Computed change in volume per atom and substitution energy of point defects in crystals that contain tungsten

The table below lists 10 point defects in crystals that contain tungsten together with their change in volume per atom and substitution energy, all of which were calculated with MACE-MPA-0 in MACE 0.3.16.

<table>
<tr><th>crystal</th><th>crystal structure</th><th>defect</th><th>change in volume (%)</th><th>substitution energy (eV)</th></tr>
<tr><td>CoWP</td><td>Pnma</td><td>Zn-doped, cell of 24 atoms</td><td>1.619</td><td>2.2</td></tr>
<tr><td>TaW2Si6</td><td>C2/m</td><td>Mn-doped, cell of 27 atoms</td><td>-1.307</td><td>0.4</td></tr>
<tr><td>W</td><td>bcc</td><td>Hf-doped, cell of 32 atoms</td><td>1.005</td><td>-0.1</td></tr>
<tr><td>CrWMo2N4</td><td>P-3m1</td><td>Mn-doped, cell of 32 atoms</td><td>-0.070</td><td>0.0</td></tr>
<tr><td>W2MoSi6</td><td>C222</td><td>Mn-doped, cell of 36 atoms</td><td>-0.865</td><td>0.6</td></tr>
<tr><td>Ti3WC4</td><td>R-3m</td><td>Hf-doped, cell of 32 atoms</td><td>1.679</td><td>0.2</td></tr>
<tr><td>Hf3Al2W3C4</td><td>P3m1</td><td>Zr-doped, cell of 48 atoms</td><td>0.205</td><td>0.2</td></tr>
<tr><td>WSiC2</td><td>R3m</td><td>B-doped, cell of 28 atoms</td><td>-3.143</td><td>1.0</td></tr>
<tr><td>ZrWN2</td><td>P-6m2</td><td>Mn-doped, cell of 32 atoms</td><td>-0.798</td><td>-1.6</td></tr>
<tr><td>CrWSi4</td><td>C2/m</td><td>Co-doped, cell of 36 atoms</td><td>-0.157</td><td>1.2</td></tr>
</table>

No clear trend emerges when the change in volume per atom is set against the substitution energy for the crystals listed here. The two ends of the table in substitution energy are Zn-doped CoWP, with 2.2 eV, and Mn-doped ZrWN2, with -1.6 eV, the former having the highest substitution energy and the latter the lowest substitution energy. The defect energies refer to neutral defects, with atoms exchanged with the pure elements.